### Computed ionisation energy and mean nearest-neighbour distance for sheets that contain fluorine

For 9 sheets that contain fluorine, the table gives the ionisation energy and mean nearest-neighbour distance, all calculated in the unnamed plane-wave code at the r2SCAN level.

```
crystal      ionisation energy (eV)  mean nearest-neighbour distance (Å)
AlF3                          11.19                                1.815
MnSb2F12                       8.51                                1.910
BaIF                           7.16                                2.974
BaSrI2F2                       7.11                                2.856
SrIF                           7.08                                2.811
CrOF                           6.99                                1.951
BaBiS2F                        5.55                                2.618
BaCaBi2S4F2                    5.40                                2.523
CaBiS2F                        5.10                                2.503
```

The mean nearest-neighbour distance ranges from 1.815 Å for AlF3 up to 2.974 Å for BaIF. There is no clear connection between the mean nearest-neighbour distance and the ionisation energy for these crystals.